# Calculated volume per atom, shear modulus and bulk modulus for crystals that contain tellurium

The table below lists the volume per atom, shear modulus and bulk modulus of 13 crystals that contain tellurium, all calculated with PET-OMAD-S in UPET.

| crystal | volume per atom (Å³) | shear modulus (GPa) | bulk modulus (GPa) |
|---|---|---|---|
| PdPt2Te6 (R-3) | 24.02 | 31 | 73 |
| Cd2Sn2TeSe3 (P4/mmm) | 25.38 | 24 | 54 |
| La4TeS3 (Pm-3m) | 26.99 | 22 | 92 |
| Zn3CdTe4 (P-43m) | 29.51 | 22 | 47 |
| Pb4Te3Se (Pm-3m) | 32.32 | 21 | 45 |
| PtSnTe4 (P2/m) | 27.31 | 19 | 58 |
| BaSrTe2 (P4/mmm) | 39.21 | 18 | 32 |
| Sb4Te3Se3 (C2/m) | 29.26 | 17 | 32 |
| PdSnTe2 (P2_1/m) | 27.04 | 14 | 37 |
| ZnCdHg10Te12 (P1) | 29.58 | 13 | 31 |
| InTlTe2 (I4/mcm) | 31.54 | 13 | 24 |
| SrMgTe4 (P2_1/c) | 33.05 | 12 | 33 |
| Li3GaPbTe4 (P-43m) | 30.70 | 7 | 31 |

The shear modulus is highest for PdPt2Te6, at 31 GPa, and lowest for Li3GaPbTe4, at 7 GPa. In most cases, the crystal with the higher shear modulus also has the higher bulk modulus. The tendency does not hold for Zn3CdTe4 and PtSnTe4. The shear modulus of Zn3CdTe4 is higher, 22 GPa against 19 GPa, but its bulk modulus, 47 GPa, is lower than that of PtSnTe4, 58 GPa. Compare also BaSrTe2 with PdSnTe2. With 18 GPa against 14 GPa, BaSrTe2 has the higher shear modulus, while its bulk modulus is lower: 32 GPa for BaSrTe2 and 37 GPa for PdSnTe2. A calculation like this cannot show that a crystal can be made, and some of the crystals listed have so far existed only on paper.